The table below lists the surface energy and mean nearest-neighbour distance of 10 films with (001) faces, all calculated with PBE in VASP.

```
crystal	crystal structure	film	surface energy (J/m²)	mean nearest-neighbour distance (Å)
ReTeS(001)	F-43m	5.1 Å	0.50	2.4686
ZnP2(001)	P2_1/c	11.2 Å	0.67	2.2254
HfCdO3(001)	C2/m	14.1 Å	0.82	2.0653
Cu(001)	fcc	10.9 Å	1.42	2.5433
NiRuSiGe(001)	P2_1	4.8 Å	1.51	2.3326
Al3Ni2Cu2(001)	C2/m	17.6 Å	1.71	2.4657
Ru2SiGe(001)	P2_1	14.5 Å	2.10	2.4158
IrSi(001)	Pnma	9.5 Å	2.15	2.3970
Mg4ZnO5(001)	Immm	7.5 Å	2.17	2.0462
MnFe2(001)	Fmmm	12.1 Å	2.51	2.4188
```

At the top end for mean nearest-neighbour distance is Cu(001) with 2.5433 Å. At the bottom is Mg4ZnO5(001) with 2.0462 Å. There's no clear trend linking the surface energy to the mean nearest-neighbour distance among these crystals. Compare ReTeS(001) (mean nearest-neighbour distance 2.4686 Å, surface energy 0.50 J/m²) with Al3Ni2Cu2(001) (mean nearest-neighbour distance 2.4657 Å, surface energy 1.71 J/m²): close in the first, clearly apart in the second.